## Computed elastic constant C12, elastic constant C11 and Young's modulus for crystals that contain strontium

Let me start with what is in the table: 7 crystals that contain strontium and their elastic constant C12, elastic constant C11 and Young's modulus, each value from a SevenNet calculation with SevenNet-0.

<table>
<tr><th>crystal</th><th>C12 (GPa)</th><th>C11 (GPa)</th><th>Young's modulus (GPa)</th></tr>
<tr><td>Sr2TiNbO6 (P4/mmm)</td><td>97.5</td><td>302</td><td>204.55</td></tr>
<tr><td>Sr2HfTiO6 (P4/mmm)</td><td>113.1</td><td>292</td><td>244.82</td></tr>
<tr><td>Sr3HfSn2O9 (P4/mmm)</td><td>75.0</td><td>285</td><td>212.65</td></tr>
<tr><td>SrMnTeO6 (P312)</td><td>79.4</td><td>176</td><td>100.85</td></tr>
<tr><td>SrS2 (I4/mcm)</td><td>42.2</td><td>66</td><td>39.63</td></tr>
<tr><td>SrCaCr2Bi4 (P4mm)</td><td>36.9</td><td>53</td><td>32.23</td></tr>
<tr><td>SrCa6Pb (P4/mmm)</td><td>15.0</td><td>22</td><td>16.61</td></tr>
</table>

Nothing in the table has an elastic constant C12 above that of Sr2HfTiO6, 113.1 GPa, or below that of SrCa6Pb, 15.0 GPa. As a rough rule in this table, a higher elastic constant C11 goes along with a higher elastic constant C12, with some exceptions. One exception is Sr2TiNbO6 against Sr2HfTiO6: Sr2TiNbO6 has the higher elastic constant C11 (302 GPa against 292 GPa), yet its elastic constant C12 is lower, 97.5 GPa against 113.1 GPa. Averaging the elastic constant C12 over the 4 crystals that contain oxygen gives 91.2 GPa. Over the others it gives 31.4 GPa.